The density and lattice parameter a shown here for 14 crystals with the rock-salt structure come from PET-OMAD-S+D3(BJ) calculations run in UPET. The mean atomic mass isn't a calculated result. It follows directly from the formula.

| crystal | mean atomic mass (u) | density (g/cm³) | a (Å) |
|---|---|---|---|
| BaS | 85 | 4.574 | 6.27 |
| SrS | 60 | 3.880 | 5.90 |
| AgI | 117 | 7.635 | 5.89 |
| NaBr | 51 | 3.485 | 5.81 |
| MgTe | 76 | 5.152 | 5.81 |
| NaCl | 29 | 2.328 | 5.50 |
| BaO | 77 | 6.262 | 5.46 |
| KF | 29 | 2.698 | 5.23 |
| YN | 51 | 6.118 | 4.82 |
| ZnO | 41 | 7.102 | 4.24 |
| GaN | 42 | 7.528 | 4.20 |
| MgO | 20 | 3.662 | 4.18 |
| AlN | 20 | 4.199 | 4.02 |
| LiF | 13 | 2.788 | 3.95 |

On the whole, a larger lattice parameter a goes along with a higher mean atomic mass in this table. Compare NaCl with YN. Although the lattice parameter a of NaCl is larger (5.50 Å against 4.82 Å), its mean atomic mass is lower, at 29 u against 51 u.

Although the lattice parameter a of SrS (5.90 Å) is close to that of AgI (5.89 Å), the mean atomic mass is quite different: 60 u for SrS and 117 u for AgI. The largest lattice parameter a in the table belongs to BaS, at 6.27 Å, and the smallest lattice parameter a belongs to LiF, at 3.95 Å. The 3 crystals that contain nitrogen have a mean lattice parameter a of 4.35 Å, the others one of 5.29 Å.